For 20 crystals with the antifluorite structure, the table shows lattice parameter a, density of states near the Fermi level and Fermi velocity. These are results of r2SCAN calculations run in VASP.

```
crystal  a (Å)  DOS within 0.2 eV of the Fermi level (states/eV per atom)  mean Fermi velocity (×10⁵ m/s)
Cu2C     4.940                                                      0.480                             7.0
Cu2O     5.099                                                      1.324                             1.1
Ni2P     5.202                                                      0.772                             4.8
Ni2Si    5.263                                                      0.673                             4.5
Ir2N     5.346                                                      0.616                             5.6
Al2Co    5.608                                                      0.604                             5.9
Pd2Si    5.691                                                      0.572                             5.9
Rh2As    5.695                                                      0.344                             8.1
Al2Pt    5.901                                                      0.374                            10.4
Ta2Ni    5.917                                                      1.226                             3.2
Rh2Sb    5.995                                                      0.403                             7.3
Ir2Sb    6.026                                                      0.313                            10.4
Al2W     6.072                                                      1.007                             4.2
Mg2Ni    6.082                                                      0.373                             7.9
Ga2Au    6.102                                                      0.294                            11.6
Rh2Bi    6.165                                                      0.466                             6.4
Mg2Pd    6.262                                                      0.307                            10.5
Cd2Pt    6.395                                                      0.291                            11.1
Si2Sn    6.523                                                      0.556                            11.8
Mg2Bi    7.071                                                      0.683                             7.3
```

On the whole, the Fermi velocity is lower where the density of states near the Fermi level is higher. Si2Sn goes against this. Its density of states near the Fermi level is higher than that of Rh2As (0.556 states/eV per atom against 0.344 states/eV per atom), yet its Fermi velocity is higher (11.8 ×10⁵ m/s against 8.1 ×10⁵ m/s). Along Rh2As 0.344 states/eV per atom, Rh2Sb 0.403 states/eV per atom, Rh2Bi 0.466 states/eV per atom only one element changes, moving down its group. Each step raises the density of states near the Fermi level.